Crystals that contain potassium: longitudinal speed of sound and transverse speed of sound from calculation

This table reports the longitudinal speed of sound and transverse speed of sound of 11 crystals that contain potassium, calculated with MACE-MPA-0 using MACE 0.3.16.

| crystal | longitudinal speed of sound (km/s) | transverse speed of sound (km/s) |
|---|---|---|
| KBaNbSnO6 (F-43m) | 6.7 | 3.9 |
| KNaH2 (P4/mmm) | 5.2 | 3.2 |
| K2TaBiO6 (Amm2) | 5.1 | 3.1 |
| K2Y2SO3 (Pm) | 5.2 | 2.9 |
| KScHf2O6 (C2/m) | 5.2 | 2.8 |
| KScZr2O6 (Amm2) | 6.3 | 2.7 |
| KNaLi6Pb2O8 (P1) | 4.6 | 2.5 |
| KHf2AlO6 (Amm2) | 4.4 | 2.3 |
| KInP2O7 (C2) | 3.8 | 2.1 |
| RbK2AuO (P4/mmm) | 2.7 | 1.6 |
| KBi2 (cubic Laves) | 2.3 | 1.1 |

Among these crystals, KBaNbSnO6 has the highest transverse speed of sound, 3.9 km/s, and KBi2 the lowest transverse speed of sound, 1.1 km/s. In most cases, a higher transverse speed of sound goes together with a higher longitudinal speed of sound. An exception is K2TaBiO6: its transverse speed of sound (3.1 km/s) is higher than that of KScZr2O6 (2.7 km/s), yet its longitudinal speed of sound, 5.1 km/s, is lower than that of KScZr2O6 (6.3 km/s).